Here are calculated values for 7 crystals of space group P4/mmm, covering Fermi velocity and density of states near the Fermi level, obtained with TPSS using Quantum ESPRESSO. The geometries used here come from an earlier relaxation with PBEsol. The mean atomic mass does not depend on the calculations at all, as it is fixed by the formula.

| crystal | mean Fermi velocity (×10⁵ m/s) | DOS within 0.2 eV of the Fermi level (states/eV per atom) | mean atomic mass (u) |
|---|---|---|---|
| TaNbC2 | 8.752 | 0.3 | 74.47 |
| TiTaN2 | 8.093 | 0.4 | 64.21 |
| TiNiSi2 | 4.318 | 0.5 | 40.68 |
| FeNi | 5.222 | 0.6 | 57.27 |
| FePt | 5.459 | 0.6 | 125.46 |
| FeCu | 3.880 | 0.8 | 59.70 |
| TaNbRu2 | 4.024 | 0.9 | 119.00 |

Looking at the Fermi velocity, the extremes are TaNbC2 at 8.752 ×10⁵ m/s and FeCu at 3.880 ×10⁵ m/s. The Fermi velocity and the density of states near the Fermi level broadly run against each other here: where the first is higher, the second is usually lower. One pair that goes against the trend is FePt and TiNiSi2. The Fermi velocity is 5.459 ×10⁵ m/s for FePt and 4.318 ×10⁵ m/s for TiNiSi2, while the density of states near the Fermi level is 0.6 states/eV per atom and 0.5 states/eV per atom, so the density of states near the Fermi level of FePt is higher despite its higher Fermi velocity. The mean Fermi velocity is 6.956 ×10⁵ m/s over the 3 crystals that contain tantalum and 4.720 ×10⁵ m/s over the others.